## Calculated effective electron mass and band gap of crystals of space group I4mm

I used SIESTA with AM05 to calculate the effective electron mass and band gap of 6 crystals of space group I4mm. The table collects the results. No calculation was needed for the mean atomic mass, since the formula fixes it.

| crystal | mean atomic mass (u) | electron mass (mₑ) | band gap (eV) |
|---|---|---|---|
| HfSnPb2O6 | 80.76 | 0.31 | 2.4 |
| HfWO5 | 63.19 | 0.41 | 1.4 |
| SrLi2TaNbO7 | 40.61 | 0.41 | 1.5 |
| RbLi2CuO2 | 32.48 | 0.69 | 2.4 |
| KLi2CuO2 | 24.75 | 0.85 | 2.4 |
| NaLi2CuO2 | 22.07 | 1.08 | 2.3 |

Knowing the mean atomic mass of a crystal in this table tells little about its band gap. For the crystals that contain copper, 3 in all, the band gap averages 2.4 eV, while the others average 1.8 eV.